For 13 crystals of two elements, the density and mean nearest-neighbour distance were computed with Tersoff using LAMMPS, and the results are collected in the following table. The mean atomic mass listed for each crystal is fixed by its formula rather than computed.

| crystal | structure | mean atomic mass (u) | density (g/cm³) | mean nearest-neighbour distance (Å) |
|---|---|---|---|---|
| SiGe | Iba2 | 50 | 4.27 | 2.36 |
| Si2Ge3 | R3m | 55 | 4.23 | 2.40 |
| SiC | P4_2/mnm | 20 | 3.17 | 1.84 |
| Si3Ge | P2_1/m | 39 | 3.16 | 2.37 |
| SiC | Pmma | 20 | 3.13 | 1.82 |
| SiC | R-3m | 20 | 3.12 | 1.70 |
| Si2C | C2/m | 23 | 2.95 | 1.78 |
| Si5Ge | C2/m | 36 | 2.89 | 2.36 |
| Si9C | I-4 | 26 | 2.53 | 2.13 |
| Si7C | R3m | 26 | 2.50 | 2.17 |
| SiO2 | P6_222 | 20 | 2.33 | 1.64 |
| SiO2 | I-4 | 20 | 1.99 | 1.64 |
| SiO2 | Ima2 | 20 | 1.77 | 1.64 |

The mean atomic masses roughly follow the mean nearest-neighbour distances, with the higher mean atomic masses found mostly among the crystals of larger mean nearest-neighbour distance. This does not hold for SiC (P4_2/mnm) compared with Si2C. With a larger mean nearest-neighbour distance, 1.84 Å versus 1.78 Å, SiC (P4_2/mnm) nonetheless has a lower mean atomic mass, 20 u versus 23 u.